## Transverse speed of sound and formation energy of crystals that contain sulfur: calculated values

We calculated the transverse speed of sound and formation energy of 11 crystals that contain sulfur with PET-OMat-S, using UPET 0.3.1, and collected the results in the table below.

```
crystal        structure  transverse speed of sound (km/s)  formation energy (eV/atom)
Pt4Se3S              P-1                              1.85                       -0.32
Be2Cd5S7             R3m                              2.03                       -0.64
Zn3Cd2TeS4           R3m                              2.11                       -0.61
Cs3La2LuS6          C2/m                              2.16                       -1.86
Zn5Te2Se2S            Cm                              2.23                       -0.61
Sn4Se3S5              Cm                              2.27                       -0.36
Li6Sb2Se3S3           P1                              2.27                       -0.90
Al2TeS              R-3m                              2.44                       -0.30
Mg3Zn2Se2S3           Cm                              2.57                       -1.11
Zn3Ga3Sb2AsS3         Cm                              2.58                       -0.43
NaZrS2               R3m                              2.87                       -1.51
```

The transverse speed of sound and the formation energy did not follow each other in any evident way. Despite a similar transverse speed of sound, 2.57 km/s for Mg3Zn2Se2S3 and 2.58 km/s for Zn3Ga3Sb2AsS3, their formation energy differed markedly, at -1.11 eV/atom and -0.43 eV/atom.